**Calculated change in volume per atom, maximum gap near the Fermi level and distance to the site's neighbours in point defects in crystals that contain sulfur**

Here 8 point defects in crystals that contain sulfur are listed with change in volume per atom, maximum gap near the Fermi level and distance to the site's neighbours. These values were calculated in the unnamed plane-wave code with rVV10.

| crystal | crystal structure | defect | change in volume (%) | max. gap near the Fermi level (eV) | mean distance to neighbours (Å) |
|---|---|---|---|---|---|
| GeSb2Te2S2 | R3m | 7.14% Cl | -0.337 | 0.491 | 3.17 |
| As2S3 | C2/m | 8.33% Sn | 1.301 | 0.771 | 2.69 |
| GaS | R-3m | Bi-doped, cell of 52 atoms | 2.099 | 0.712 | 2.68 |
| AsS2 | P2_1 | 2.08% Te | 0.921 | 0.986 | 2.67 |
| WMoS4 | Cm | Se-doped, cell of 36 atoms | 0.717 | 0.866 | 2.57 |
| GeS | Pnma | 6.25% Si | -0.322 | 0.488 | 2.55 |
| MoS2 | P6_3/mmc | 12.5% Hf | 1.973 | 0.261 | 2.51 |
| SiS2 | P2_1/c | Ge-doped, cell of 36 atoms | 0.506 | 2.560 | 2.26 |

The change in volume per atom does not follow the maximum gap near the Fermi level in any clear way here. The change in volume per atom ranges from -0.337 % for GeSb2Te2S2 with 7.14% Cl to 2.099 % for Bi-doped GaS.